Films with (100) faces: density of states near the Fermi level, mean nearest-neighbour distance and work function

For 6 films with (100) faces I calculated the density of states near the Fermi level, mean nearest-neighbour distance and work function with PBE, using the unnamed code. The results are in the table below.

| crystal | crystal structure | film | DOS within 0.2 eV of the Fermi level (states/eV per atom) | mean nearest-neighbour distance (Å) | work function (eV) |
|---|---|---|---|---|---|
| NbMnGe2Sn2(100) | – | 8 Å, Sn at the surface | 0.7 | 2.678 | 4.40 |
| TaNbAsP(100) | Imm2 | 10.1 Å | 0.6 | 2.509 | 4.62 |
| Al2Cu(100) | I4/mcm | 9.1 Å | 0.4 | 2.487 | 4.08 |
| Al6Co(100) | – | 9 Å, Al at the surface | 0.5 | 2.483 | 4.12 |
| Ti2Mo2CN(100) | I-4m2 | 6.4 Å | 0.8 | 2.017 | 3.96 |
| HfWO4(100) | Pmn2_1 | 9.1 Å | 0.3 | 1.961 | 2.86 |

- As a rule, the larger the work function, the larger the mean nearest-neighbour distance, although the trend is not strict.
- TaNbAsP(100) does not fit the trend. Compared with NbMnGe2Sn2(100), its work function is larger (4.62 eV against 4.40 eV), while its mean nearest-neighbour distance is smaller (2.509 Å against 2.678 Å).
- Work function ranges from 2.86 eV for HfWO4(100) up to 4.62 eV for TaNbAsP(100).